# Computed formation energy and elastic constant C44 for a set of crystals of space group P3m1 that contain nitrogen

We calculated the formation energy and elastic constant C44 of 13 crystals of space group P3m1 that contain nitrogen with MACE-MPA-0, using MACE, and collect the results in the table below.

```
crystal     formation energy (eV/atom)  C44 (GPa)
Ti5NbC3N3                       -1.272        197
TiNbMo2N4                       -0.828        145
Ta3CrMo2N6                      -0.680        136
ZrHf2TaN4                       -1.597        133
Y3Sc2AlN6                       -1.612        117
Al3Ga2BN6                       -0.917         76
Ga2InAsN2                       -0.085         36
Ga2AsN                          -0.143         32
Al2Ga4As5N                      -0.271         27
AlIn2As2N                       -0.085         22
GaIn2As2N                       -0.035         21
TiWN                            -0.810         16
MnSnPN                          -0.002         15
```

In general, the formation energy decreases as the elastic constant C44 increases, so that a higher elastic constant C44 mostly goes with a lower formation energy. For Ga2InAsN2 and TiWN the trend is reversed: Ga2InAsN2 has the higher elastic constant C44 of the two (36 GPa against 16 GPa), while its formation energy is higher (-0.085 eV/atom against -0.810 eV/atom).

A further exception concerns TiNbMo2N4 and Y3Sc2AlN6: TiNbMo2N4 has the higher elastic constant C44 (145 GPa against 117 GPa), yet its formation energy of -0.828 eV/atom is higher than the -1.612 eV/atom found for Y3Sc2AlN6. With a formation energy of -0.002 eV/atom, MnSnPN stands at the upper end of the range, while Y3Sc2AlN6, at -1.612 eV/atom, marks the lower end. These results do not indicate whether each crystal can be prepared, and some of the structures exist only on paper.